These are my r2SCAN results from the unnamed code for 18 films with (010) faces that contain copper, listing the density of states near the Fermi level, mean nearest-neighbour distance and work function of each.

```
crystal          crystal structure                     film  DOS within 0.2 eV of the Fermi level (states/eV per atom)  mean nearest-neighbour distance (Å)  work function (eV)
Al3Cu2(010)                      –   9 Å, Al at the surface                                                      0.328                               2.5149               4.222
Al2Cu2Sn(010)                    –   9 Å, Sn at the surface                                                      0.374                               2.5551               4.255
Cu2GeTe3(010)                 Imm2                   12.6 Å                                                      0.151                               2.5269               4.668
MgAl2Cu2(010)                    –   9 Å, Mg at the surface                                                      0.389                               2.5549               3.753
Al2InCu2(010)                    –   9 Å, In at the surface                                                      0.330                               2.5548               4.049
Al5Ni2Cu3(010)                  Cm                    6.0 Å                                                      0.457                               2.4227               4.765
AlCu(010)                     C2/m                    8.0 Å                                                      0.329                               2.4668               4.745
CuSn4(010)                    Ccce                    6.0 Å                                                      0.494                               2.7270               3.906
Nb2Cu3O8(010)                  P-1                    9.6 Å                                                      0.351                               1.8585               3.440
Al3Cu(010)                    C2/m                    5.6 Å                                                      0.376                               2.5872               4.453
CoCuSi2(010)                     –  11 Å, Cu at the surface                                                      0.469                               2.2845               3.963
Cu3AuSn4(010)                 C2/m                   10.7 Å                                                      0.322                               2.5896               4.413
Co2CuAuSi4(010)                  –  11 Å, Au at the surface                                                      0.501                               2.2968               4.223
GaCoCuAs(010)               Pmn2_1                   17.3 Å                                                      0.468                               2.3474               4.549
Co2CuAgSi4(010)                  –  11 Å, Ag at the surface                                                      0.417                               2.3028               3.537
Ti5Cu2Si3(010)                   –   9 Å, Cu at the surface                                                      0.862                               2.4521               4.084
Cu4Pd(010)                    I4/m                    7.3 Å                                                      0.309                               2.5103               4.572
NiCu2(010)                    Immm                   14.1 Å                                                      0.687                               2.4685               4.783
```

In this set, the work function and the density of states near the Fermi level don't seem to be connected in any obvious way. Taking only the 4 crystals that contain silicon, the average work function is 3.952 eV. The remaining crystals average 4.327 eV.